The 10 crystals that contain oxygen in the table below were treated with PBE+U in VASP 6.6.1, and their calculated formation energy, volume per atom and maximum atomic spin moment are listed.

\begin{tabular}{lrrrr}
\hline
crystal & structure & formation energy (eV/atom) & volume per atom (Å³) & max. spin moment of an atom (μB) \\
\hline
Mn3CoO7 & R-3 & -1.748 & 11.2 & 3.2 \\
K2Mn9O19 & C2/m & -1.628 & 11.9 & 3.5 \\
Na4Li2FeO4 & P4\_2/nmc & -1.633 & 12.2 & 3.7 \\
SrTi2V2O9 & P1 & -3.045 & 12.5 & 1.0 \\
SrVInO4 & Pnma & -2.542 & 12.8 & 1.9 \\
NbFeO4 & P-1 & -2.514 & 13.3 & 4.3 \\
MnMoPb2O6 & C2/m & -1.846 & 13.6 & 4.6 \\
Mn2CrAs2O9 & Iba2 & -1.831 & 15.7 & 4.6 \\
Cd7NiO8 & Cm & -1.304 & 16.4 & 1.8 \\
KCoPbO4 & Pnma & -1.360 & 17.7 & 2.9 \\
\hline
\end{tabular}

The formation energy gives no useful indication of the volume per atom for the crystals listed here. Values of the formation energy range from -3.045 eV/atom for SrTi2V2O9 to -1.304 eV/atom for Cd7NiO8.